## Computed band gap, electron affinity and ionisation energy for films that contain tin

The following table holds band gap, electron affinity and ionisation energy of 16 films that contain tin, as computed with SCAN in VASP. The structures come from an earlier relaxation with PBE, a different method from the one used here.

```
crystal            crystal structure              film  band gap (eV)  electron affinity (eV)  ionisation energy (eV)
PbSnS2(11-20)                   R-3m             8.4 Å           1.31                   3.414                   4.727
Sn4PbTe5(110)                 I4/mmm            12.9 Å           0.58                   3.640                   4.219
SnTe(001)                  rock salt            12.8 Å           0.46                   3.674                   4.131
Si2Sn(100)                      C2/m   6.2 Å, H-capped           1.34                   3.685                   5.023
GeSnN2(010)                     Ima2            11.7 Å           0.79                   3.838                   4.626
GeSnTeS(11-20)                   R3m             8.3 Å           1.01                   3.983                   4.988
GeSn2Te2Se(11-20)               P3m1             8.7 Å           0.80                   4.053                   4.857
SnPbSe2(100)                  P4/nmm             6.5 Å           0.61                   4.080                   4.691
Ge4SnTe4S(11-20)                 R3m             8.4 Å           0.81                   4.098                   4.911
Sn2SeS(100)                   Pmn2_1             8.2 Å           1.14                   4.122                   5.265
SiGe2Sn(100)                    C2/m  20.5 Å, H-capped           0.19                   4.237                   4.426
BeSnAs2(11-20)                   R3m             8.0 Å           0.50                   4.604                   5.107
SnSiO4(100)                  P-42_1m             9.1 Å           2.29                   5.479                   7.773
SnO2(0001)                    P3_221            10.6 Å           2.08                   5.766                   7.843
TiSnO4(100)                     Cmmm            10.0 Å           1.33                   6.518                   7.853
GeSnO4(010)                     Cmmm            13.3 Å           1.12                   6.691                   7.814
```

The electron affinity is largest for GeSnO4(010) (6.691 eV) and smallest for PbSnS2(11-20) (3.414 eV). The ionisation energy and the electron affinity tend to rise together here: a higher ionisation energy usually comes with a larger electron affinity. Not every pair follows the pattern. For Si2Sn(100) and SiGe2Sn(100), the ionisation energies are 5.023 eV and 4.426 eV, so Si2Sn(100) has the higher ionisation energy, yet the electron affinities are 3.685 eV and 4.237 eV, and the electron affinity of Si2Sn(100) is the smaller one.